Results for crystals of space group Cmmm: formation energy, density, mean nearest-neighbour distance and effective electron mass

The table lists the formation energy, density, mean nearest-neighbour distance and effective electron mass of 15 crystals of space group Cmmm, calculated with PBEsol in VASP.

```
crystal        formation energy (eV/atom)  density (g/cm³)  mean nearest-neighbour distance (Å)  electron mass (mₑ)
MoTe2O9                            −1.235              4.7                                1.900                0.36
Mg3CdH8                            −0.080              2.6                                1.945                0.38
MgZnF4                             −2.933              4.1                                1.998                0.50
MgMnF4                             −2.906              3.6                                2.014                0.51
Zr3PbO8                            −2.828              6.4                                2.103                0.47
Sr3HfTi2O9                         −3.336              6.0                                2.103                0.62
ZnCd3F8                            −2.173              5.3                                2.115                0.42
La4MgZnO8                          −3.060              6.8                                2.122                0.55
Ba2SrHf2TiO9                       −3.420              7.5                                2.160                0.73
ScInN2                             −0.930              6.5                                2.254                0.19
Na6ICl5                            −1.733              2.6                                2.796                0.36
Cs2Ca2BrCl5                        −2.300              3.2                                2.908                0.37
Cs2SnPbBr3Cl3                      −1.441              4.2                                3.050                0.14
TlBiI4                             −0.643              5.5                                3.107                0.29
CsSbI4                             −0.865              4.0                                3.112                0.56
```

Crystals with a higher formation energy tend to have a smaller effective electron mass. Compared with Cs2Ca2BrCl5, CsSbI4 has a higher formation energy, −0.865 eV/atom against −2.300 eV/atom, and nevertheless a larger effective electron mass, 0.56 mₑ against 0.37 mₑ.